### Table of lattice parameter a, formation energy and density for crystals of space group P3m1 that contain copper

Listed here are the lattice parameter a, formation energy and density of 6 crystals of space group P3m1 that contain copper, each value calculated with LDA in the unnamed code.

| crystal | a (Å) | formation energy (eV/atom) | density (g/cm³) |
|---|---|---|---|
| Ga2Cu2Se3S | 3.9108 | -0.21 | 5.66 |
| GaCuO2 | 3.1383 | -1.25 | 6.03 |
| Ti2VCu3 | 2.5720 | 0.12 | 7.35 |
| Ti2NbCu3 | 2.6695 | 0.14 | 7.65 |
| Ti2Cu3Mo | 2.6243 | 0.15 | 7.98 |
| Ti2TaCu3 | 2.6938 | 0.15 | 9.35 |

The density ranges from 5.66 g/cm³ for Ga2Cu2Se3S to 9.35 g/cm³ for Ti2TaCu3. I find that a higher density usually goes with a higher formation energy here. One deviation concerns GaCuO2 and Ga2Cu2Se3S: with 6.03 g/cm³ against 5.66 g/cm³, GaCuO2 has the higher density, yet its formation energy, -1.25 eV/atom, is lower than the -0.21 eV/atom of Ga2Cu2Se3S. For Ti2VCu3 7.35 g/cm³, Ti2NbCu3 7.65 g/cm³, Ti2TaCu3 9.35 g/cm³, I find the density rising with each step down the group.